Calculated defect formation energy, maximum shift of a host atom and outward shift of the neighbours of silicon vacancies

Calculations with MACE-MPA-0 in MACE were carried out for 6 silicon vacancies, and the resulting defect formation energy, maximum shift of a host atom and outward shift of the neighbours are tabulated below.

```
crystal    crystal structure                                                                 defect  defect formation energy (eV)  max. shift of a host atom (Å)  mean outward shift of neighbours (Å)
Si2GeO6                   C2                                           Si vacancy, cell of 35 atoms                        15.491                            0.6                                 −0.06
Si2GeSnO8               Imm2                             Si vacancy (site 1 of 2), cell of 35 atoms                        12.934                            0.3                                  0.15
Pd6Si2Ge                  P3                             Si vacancy (site 2 of 2), cell of 26 atoms                         2.387                            0.2                                 −0.04
NiPtSi2                 P4mm             Si vacancy (next to 4 Ni, 2 Pt and 4 Si), cell of 31 atoms                         1.189                            0.1                                  0.01
CoNi3Si8               Pm-3m                                           Si vacancy, cell of 23 atoms                         1.135                            0.1                                  0.04
ZrSiS                   Cmme  Si vacancy, +1.6% biaxial strain in the (110) plane, cell of 23 atoms                         1.889                            0.1                                  0.01
```

At one end of the range lies the Si vacancy in Si2GeO6, whose defect formation energy of 15.491 eV is the highest in the table. At the other end lies the Si vacancy in CoNi3Si8, with 1.135 eV. If the crystals are compared pairwise, the one with the higher defect formation energy mostly also has the larger maximum shift of a host atom. The 3 crystals that contain germanium have a mean defect formation energy of 10.271 eV, whereas the mean for the others is 1.404 eV.